For 10 crystals of space group P-6m2, the volume per atom and elastic constant C33 were calculated with MACE-MPA-0 using MACE, and the results are collected in the table.

```
crystal,volume per atom (Å³),C33 (GPa)
HfNbNi6,12.67,327
InNi6Sn,12.96,274
HfTaWC,15.12,270
SrCaO2,15.93,246
Ni2Pt2SiGe,13.32,209
Na2GeSnO4,14.71,152
ZnCdO2,14.17,150
Ni4Te3Se,17.98,147
Lu2ScGaS6,22.81,106
Sc2GaInSe6,26.17,70
```

Sc2GaInSe6 gave the largest volume per atom of all the crystals listed (26.17 Å³), and HfNbNi6 gave the smallest volume per atom (12.67 Å³). The volume per atom and the elastic constant C33 mostly ran in opposite directions: crystals with a larger volume per atom generally showed a lower elastic constant C33. SrCaO2 did not follow this tendency. Its volume per atom was larger than that of ZnCdO2 (15.93 Å³ against 14.17 Å³), yet its elastic constant C33 was higher, at 246 GPa against 150 GPa. A further deviation appeared when HfTaWC was compared with Ni2Pt2SiGe. The elastic constant C33 of HfTaWC came out higher (270 GPa against 209 GPa), although HfTaWC had the larger volume per atom (15.12 Å³ against 13.32 Å³). We compared the 4 crystals that contain nickel with the rest: their mean volume per atom was 14.23 Å³, compared with 18.15 Å³ for the others.